## Table of mean nearest-neighbour distance, formation energy and refractive index for crystals of four elements

Using the unnamed code with PBEsol, we computed mean nearest-neighbour distance, formation energy and refractive index for 6 crystals of four elements. The values follow. The mean atomic mass is not a calculated result but follows from the formula.

```json
[
  {"crystal": "RbKAl2Br8", "structure": "Cmmm", "mean nearest-neighbour distance (Å)": 2.695, "mean atomic mass (u)": 68, "formation energy (eV/atom)": -1.37, "long-wavelength refractive index": 1.892},
  {"crystal": "YAl2InO6", "structure": "Cm", "mean nearest-neighbour distance (Å)": 1.943, "mean atomic mass (u)": 35, "formation energy (eV/atom)": -2.71, "long-wavelength refractive index": 2.016},
  {"crystal": "Mg2SiSnN4", "structure": "P2_1", "mean nearest-neighbour distance (Å)": 1.903, "mean atomic mass (u)": 31, "formation energy (eV/atom)": -0.83, "long-wavelength refractive index": 2.288},
  {"crystal": "Ba2TaBiO6", "structure": "R-3", "mean nearest-neighbour distance (Å)": 2.164, "mean atomic mass (u)": 76, "formation energy (eV/atom)": -2.62, "long-wavelength refractive index": 2.383},
  {"crystal": "LuAl2BiO6", "structure": "P4/mmm", "mean nearest-neighbour distance (Å)": 2.002, "mean atomic mass (u)": 53, "formation energy (eV/atom)": -2.63, "long-wavelength refractive index": 2.465},
  {"crystal": "Al4CdAs4Se", "structure": "R3m", "mean nearest-neighbour distance (Å)": 2.463, "mean atomic mass (u)": 60, "formation energy (eV/atom)": -0.46, "long-wavelength refractive index": 3.040}
]
```

Values of mean nearest-neighbour distance run from 1.903 Å (Mg2SiSnN4) up to 2.695 Å (RbKAl2Br8). Broadly, a crystal with a higher mean atomic mass also has a larger mean nearest-neighbour distance. Compared with RbKAl2Br8, Ba2TaBiO6 has a higher mean atomic mass (76 u, 68 u) and still a smaller mean nearest-neighbour distance (2.164 Å, 2.695 Å).

Whether every one of these crystals can be made is not shown by such calculations. Some exist only on paper.